**Bulk modulus, volume per atom and formation energy for a set of crystals of space group Pmm2**

This table summarizes bulk modulus, volume per atom and formation energy of 12 crystals of space group Pmm2, as computed at the SevenNet-0 level with SevenNet 0.13.0.

```
crystal       bulk modulus (GPa)  volume per atom (Å³)  formation energy (eV/atom)
VMnNi6                     186.4                  11.1                      -0.177
TaNbCN                     282.7                  11.4                      -0.594
Zr2TaNbN4                  302.9                  11.5                      -1.375
Co2Ni2PdPt3                213.0                  13.4                      -0.017
AlCu6Sn                    118.6                  13.4                      -0.092
CoCuAuPt                   155.2                  14.4                       0.033
ZrSi4Ge4SnC2                88.1                  19.1                       0.166
MgZrHf2                     81.0                  22.4                       0.065
Al3BSb2As2                  67.4                  23.4                      -0.085
MgZn2Se3                    52.8                  24.7                      -0.890
AlGaSbP                     59.5                  24.9                      -0.294
AlGa3Sb2As2                 48.1                  26.7                      -0.253
```

Bulk moduli range from 48.1 GPa for AlGa3Sb2As2 to 302.9 GPa for Zr2TaNbN4. Where the bulk modulus is higher, the volume per atom is usually smaller. Compared with VMnNi6, Zr2TaNbN4 has a higher bulk modulus (302.9 GPa versus 186.4 GPa) and yet a larger volume per atom (11.5 Å³ versus 11.1 Å³). A mean bulk modulus of 58.3 GPa is found for the 3 crystals that contain antimony. The remaining crystals average 164.5 GPa.